### Crystals of three elements: calculated band gap and effective hole mass

The values below are band gap and effective hole mass of 10 crystals of three elements, computed with WC as implemented in PySCF 2.15.1. The crystal structures were relaxed beforehand with a different method, r2SCAN. Compared with measurement, WC usually gives smaller band gaps.

```
crystal                     band gap (eV)  hole mass (mₑ)
B2PN (P3m1)                           0.4           0.329
HfSnO3 (R3m)                          2.6           0.851
GaAlP2 (P3m1)                         1.3           0.285
HfGeO3 (R3m)                          3.6           1.414
ZnHgS2 (P6_3mc)                       0.3           0.132
GaAlSb2 (P3m1)                        0.3           0.077
HfPbO3 (cubic perovskite)             2.4           0.448
Al6As5P (Pm)                          1.4           0.250
InBN2 (P3m1)                          0.9           0.379
CsZnCl3 (cubic perovskite)            1.2           1.207
```

Averaged over the 3 crystals that contain oxygen, the band gap is 2.9 eV, compared with 0.8 eV for the rest. In this table, effective hole mass and band gap tend to rise together. InBN2 has a larger effective hole mass than Al6As5P (0.379 mₑ against 0.250 mₑ), yet its band gap is smaller: 0.9 eV against 1.4 eV. The tendency also fails for CsZnCl3 relative to HfPbO3: despite a larger effective hole mass (1.207 mₑ against 0.448 mₑ), CsZnCl3 shows a smaller band gap, namely 1.2 eV against 2.4 eV.